Net spin moment per atom and mean nearest-neighbour distance of selected crystals of space group P4/mmm

For 9 crystals of space group P4/mmm, the net spin moment per atom and mean nearest-neighbour distance given below were computed with GPAW 26.7.0 at the PBEsol level.

| crystal | net moment per atom (μB) | mean nearest-neighbour distance (Å) |
|---|---|---|
| SrNiO2 | 0.137 | 2.07 |
| FeNi5PdRe | 0.574 | 2.51 |
| Mn3Zn4W | 1.144 | 2.55 |
| AlFe2Rh | 1.107 | 2.55 |
| MnZn3 | 0.000 | 2.62 |
| FeNiPd2 | 1.138 | 2.62 |
| Mn3Al5Ag2 | 0.649 | 2.63 |
| MnFePt6 | 1.066 | 2.73 |
| Hf2VRh | 0.433 | 2.80 |

The net spin moment per atom and the mean nearest-neighbour distance do not appear to be correlated in any systematic way for these crystals.